The density of states near the Fermi level, surface energy and maximum atomic spin moment shown here were obtained from LDA calculations in Quantum ESPRESSO 7.5 for 17 films that contain manganese.

| crystal | crystal structure | film | DOS within 0.2 eV of the Fermi level (states/eV per atom) | surface energy (J/m²) | max. spin moment of an atom (μB) |
|---|---|---|---|---|---|
| MnFe2Ni(110) | P4/mmm | 3.4 Å | 1.595 | 3.5 | 2.79 |
| MnW3(0001) | R-3m | 4.5 Å | 0.905 | 3.6 | 2.49 |
| MnGa(110) | P4/mmm | 5.6 Å | 0.796 | 1.9 | 2.47 |
| MnGe(001) | P2_13 | 4.6 Å | 0.717 | 1.8 | 2.45 |
| MnPt3(111) | Cu3Au type | 6.7 Å | 1.199 | 2.2 | 3.75 |
| MnNi2Sb(110) | Heusler | 6.2 Å | 0.718 | 1.4 | 3.45 |
| MnCoSi(010) | Pnma | 7.1 Å | 0.815 | 3.0 | 2.92 |
| MnS(110) | rock salt | 6.8 Å | 0.890 | 1.0 | 3.34 |
| MnCdTe2(11-20) | P-3m1 | 6.1 Å | 0.549 | 0.5 | 4.03 |
| MnFe2Si(110) | Heusler | 5.8 Å | 1.147 | 2.9 | 2.13 |
| MnNiP(010) | Pnma | 6.9 Å | 0.827 | 2.4 | 2.17 |
| TiMnCo2(110) | Heusler | 4.0 Å | 1.139 | 2.5 | 2.57 |
| MnSiSb2(11-20) | P3m1 | 4.0 Å | 0.636 | 0.6 | 3.41 |
| TaMnGe4(100) | C2/m | 16.3 Å | 0.573 | 1.3 | 1.29 |
| MnGaSn(100) | P4/nmm | 6.1 Å | 0.786 | 1.3 | 2.41 |
| MnCo2Si(110) | Heusler | 5.8 Å | 0.846 | 2.6 | 2.95 |
| MnPdGe(10-10) | P-62m | 4.0 Å | 0.680 | 1.8 | 3.57 |

Of all the crystals in the table, MnW3(0001) had the highest surface energy (3.6 J/m²), and MnCdTe2(11-20) had the lowest surface energy (0.5 J/m²). When the crystals were compared, those with a higher density of states near the Fermi level mostly also had a higher surface energy.

This did not hold for MnPt3(111) and MnCoSi(010). The density of states near the Fermi level of MnPt3(111) was higher, 1.199 states/eV per atom against 0.815 states/eV per atom, yet its surface energy was lower, 2.2 J/m² against 3.0 J/m². MnW3(0001) (0.905 states/eV per atom) and MnS(110) (0.890 states/eV per atom) were nearly matched in density of states near the Fermi level, but not in surface energy, where MnW3(0001) had 3.6 J/m² and MnS(110) had 1.0 J/m².